# Computed formation energy and density of crystals of space group P3m1 that contain carbon

Below are 8 crystals of space group P3m1 that contain carbon. Their formation energy and density come from calculations with PBEsol, run in VASP.

| crystal | formation energy (eV/atom) | density (g/cm³) |
|---|---|---|
| Nb6WP5C2 | -0.7259 | 7.7 |
| ZrAlWC | -0.4136 | 8.9 |
| Si5GeC6 | -0.1578 | 3.7 |
| SrHg2CO | -0.1346 | 9.2 |
| Si5SnC6 | -0.0053 | 4.1 |
| Si5PbC6 | 0.1664 | 5.1 |
| Si3Ge3PbC | 0.3293 | 5.3 |
| GePbC2 | 1.0305 | 8.4 |

The highest density in this set belongs to SrHg2CO, and the lowest density belongs to Si5GeC6. Their values are 9.2 g/cm³ and 3.7 g/cm³. Knowing the formation energy of a crystal here tells us little about its density. The two are not clearly related.